## Gap between filled and empty levels and change in volume per atom across nitrogen-doped crystals that contain oxygen

For 12 nitrogen-doped crystals that contain oxygen, the table gives the gap between filled and empty levels and change in volume per atom as calculated with PBE in VASP.

| crystal | crystal structure | defect | gap between filled and empty levels (eV) | change in volume (%) |
|---|---|---|---|---|
| ZrP2O7 | Pa-3 | N-doped, cell of 40 atoms | 0.00 | 0.215 |
| V2O5 | Pnma | N-doped, cell of 28 atoms | 0.60 | -4.051 |
| LaZnSbO | P4/nmm | N-doped, cell of 32 atoms | 0.00 | 1.585 |
| AlInCdO4 | Imma | N-doped, cell of 28 atoms | 0.00 | 0.349 |
| ZnO | wurtzite | N-doped, cell of 36 atoms | 0.00 | -0.058 |
| AlGaO3 | Cm | N-doped, cell of 30 atoms | 1.46 | 0.768 |
| AlGa3O6 | Cm | N-doped, cell of 30 atoms | 1.47 | 0.678 |
| LiO | P6_3/mmc | N-doped, cell of 32 atoms | 0.00 | 0.966 |
| LiCuAg6O4 | I222 | N-doped, cell of 24 atoms | 0.00 | 0.162 |
| SnO2 | P4_2/mnm | N-doped, cell of 24 atoms | 0.72 | 0.991 |
| CaCd5O6 | C2/m | N-doped, cell of 24 atoms | 0.00 | 0.365 |
| La5YO9 | R3 | N-doped, cell of 30 atoms | 0.00 | 0.181 |

The change in volume per atom ranges from -4.051 % for N-doped V2O5 to 1.585 % for N-doped LaZnSbO. Across the table, the change in volume per atom does not follow the gap between filled and empty levels in any clear way.